Table of density, formation energy and band gap for crystals of space group R3

Here are 12 crystals of space group R3. The columns show density, formation energy and band gap. These are calculated values. The method is RPBE, and the program is SIESTA 5.4.2.

| crystal | density (g/cm³) | formation energy (eV/atom) | band gap (eV) |
|---|---|---|---|
| Ni3RuSn4 | 9.01 | 0.0045 | 0.000 |
| CoNi3Sn4 | 8.69 | 0.0818 | 0.000 |
| TaNbAg2O6 | 7.50 | −1.8723 | 2.230 |
| HfNi2SnO6 | 7.12 | −1.5818 | 1.239 |
| TaNbCu2O6 | 7.09 | −1.8682 | 0.705 |
| HfTiNi2O6 | 6.54 | −2.1054 | 1.164 |
| AlGaIn2O6 | 6.00 | −1.8396 | 1.608 |
| Li2TaNbO6 | 5.67 | −2.5679 | 3.435 |
| Al2GaInO6 | 5.34 | −2.1136 | 2.705 |
| ScAl2InO6 | 4.91 | −2.5795 | 3.136 |
| Sc3InO6 | 4.56 | −2.8958 | 3.660 |
| YScO3 | 4.25 | −3.3979 | 4.277 |

3 of the crystals contain scandium. Their mean band gap is 3.691 eV. For the others it is 1.454 eV. Compare the formation energy with the band gap. Crystals with a higher formation energy mostly have a smaller band gap. This is a tendency, not a rule. An exception is HfNi2SnO6 compared with TaNbCu2O6. Its formation energy is higher: −1.5818 eV/atom versus −1.8682 eV/atom. Its band gap is larger: 1.239 eV versus 0.705 eV. The same kind of exception appears with AlGaIn2O6 and HfTiNi2O6. AlGaIn2O6 has the higher formation energy of the two. It has −1.8396 eV/atom, and HfTiNi2O6 has −2.1054 eV/atom. The band gap of AlGaIn2O6 is nonetheless larger. AlGaIn2O6 has 1.608 eV, and HfTiNi2O6 has 1.164 eV. Band gaps from RPBE are usually smaller than measured ones. Volumes from RPBE tend to be a little too large. Densities are then a little too low.